You'll find 10 point defects in crystals that contain platinum listed below together with their change in volume per atom and distance to the site's neighbours, each calculated with r2SCAN+D3(BJ)-ATM using the unnamed code.

```
crystal      crystal structure                                                             defect  change in volume (%)  mean distance to neighbours (Å)
Pt3Te4                    R-3m                                         Se-doped, cell of 28 atoms                  -0.8                           2.5846
HfPtSi                    Pnma                                                           12.5% Au                   0.6                           2.5430
HfTi2Pt4Sb4              I-42m                                         Ta-doped, cell of 44 atoms                   0.3                           2.6233
PaPt3                 P6_3/mmc                                         Hf-doped, cell of 24 atoms                  -1.7                           2.8884
Pt5Te2Se8                P-3m1                                          S-doped, cell of 45 atoms                  -0.2                           2.4618
PdPtSi2                 P2_1/m  Ge-doped, −3% biaxial strain in the (010) plane, cell of 32 atoms                   0.4                           2.6249
ScPtSb            half-Heusler                                         Zr-doped, cell of 48 atoms                   0.2                           2.7170
PtTeS                    P-3m1                                         Bi-doped, cell of 24 atoms                   0.7                           2.7663
K2PtCl4                 P4/mmm                                         Pd-doped, cell of 28 atoms                   0.1                           2.3178
ThPtSn            half-Heusler                                         La-doped, cell of 24 atoms                   0.2                           3.0167
```

The distance to the site's neighbours is largest for La-doped ThPtSn, at 3.0167 Å, and smallest for Pd-doped K2PtCl4, at 2.3178 Å. As far as this table goes, knowing the change in volume per atom of a crystal tells you little about its distance to the site's neighbours.